## Calculated surface energy and ionisation energy for films with (100) faces that contain nitrogen

This data set lists the surface energy and ionisation energy of 6 films with (100) faces that contain nitrogen, all calculated with PBE in Quantum ESPRESSO.

| crystal | crystal structure | film | surface energy (J/m²) | ionisation energy (eV) |
|---|---|---|---|---|
| GaIn2N3(100) | I-4m2 | 3.4 Å | 0.8 | 5.21 |
| ScB2N3(100) | C2/m | 10.6 Å | 0.3 | 4.35 |
| GaInN2(100) | Pmn2_1 | 5.1 Å | 1.4 | 5.29 |
| Y2Sc3N5(100) | C2/m | 19.1 Å | 2.8 | 3.06 |
| YScInN3(100) | Imm2 | 10.0 Å | 2.0 | 3.79 |
| YScAlN3(100) | C2/m | 14.4 Å | 2.0 | 3.29 |

As a general tendency, the surface energy is lower where the ionisation energy is higher. Compare GaInN2(100) with ScB2N3(100). Although GaInN2(100) has the higher ionisation energy (5.29 eV, against 4.35 eV for ScB2N3(100)), its surface energy of 1.4 J/m² is higher than the 0.3 J/m² of ScB2N3(100). The ionisation energy ranges from 3.06 eV for Y2Sc3N5(100) to 5.29 eV for GaInN2(100).